**Exercise on crystals of space group Pbca: density and lattice parameter a**

Using CP2K at the LDA level, we computed the density and lattice parameter a of 6 crystals of space group Pbca. The table collects these results. No calculation is behind the mean atomic mass. The formula of each crystal determines it.

```
crystal  mean atomic mass (u)  density (g/cm³)   a (Å)
MgSb                       73            4.374  6.2558
ZnBi                      137            8.920  6.3409
CdSb                      117            6.969  6.4271
HgSb                      161            9.494  6.6248
ZnSn                       92            6.941  4.7015
ZnSb                       94            6.674  6.1213
```

Crystals with a higher mean atomic mass mostly have a larger lattice parameter a as well, although this is a tendency rather than a strict rule. The tendency does not hold for ZnBi and CdSb. The mean atomic mass of ZnBi is higher, 137 u against 117 u, but its lattice parameter a, 6.3409 Å, is smaller than that of CdSb, 6.4271 Å. The 3 crystals that contain zinc have a mean lattice parameter a of 5.7212 Å, the others one of 6.4359 Å.